Computed distance to the site's neighbours and density of states near the Fermi level for point defects in crystals that contain silver

PBEsol calculations performed in the unnamed code provide the distance to the site's neighbours and density of states near the Fermi level of the 11 point defects in crystals that contain silver collected here.

```
crystal     crystal structure                      defect  mean distance to neighbours (Å)  DOS within 0.4 eV of the Fermi level (states/eV per atom)
AlCd2AgTe4               Pmm2  Br-doped, cell of 32 atoms                             3.08                                                       0.09
CsAgF3                 I4/mcm  Rb-doped, cell of 30 atoms                             3.08                                                       0.25
CuAg5Sn2                   Pm  Sb-doped, cell of 32 atoms                             2.94                                                       0.27
CuAg4PdSn2                 Pm  Au-doped, cell of 32 atoms                             2.93                                                       0.30
InAgSe2                  R-3m  Cl-doped, cell of 52 atoms                             2.88                                                       0.32
NiCuAgSn                   Pm                      25% In                             2.86                                                       0.41
Ca2In8Ag               P4/mmm  Zn-doped, cell of 44 atoms                             3.20                                                       0.43
ZnAgPt2                P4/mmm  Li-doped, cell of 32 atoms                             2.71                                                       0.45
AlAgTe2                    Pm                      25% Cd                             2.88                                                       0.47
CoCuAg                   P3m1  Ru-doped, cell of 27 atoms                             2.65                                                       0.86
AgPt3              Cu3Au type  Pd-doped, cell of 32 atoms                             2.78                                                       0.88
```

A larger distance to the site's neighbours is, for most entries, accompanied by a lower density of states near the Fermi level. Zn-doped Ca2In8Ag and Sb-doped CuAg5Sn2 run counter to this tendency. With 3.20 Å, Zn-doped Ca2In8Ag has a larger distance to the site's neighbours than Sb-doped CuAg5Sn2 with 2.94 Å, but a higher density of states near the Fermi level: 0.43 states/eV per atom compared with 0.27 states/eV per atom. The largest distance to the site's neighbours in the table belongs to Zn-doped Ca2In8Ag (3.20 Å), the smallest distance to the site's neighbours to Ru-doped CoCuAg (2.65 Å).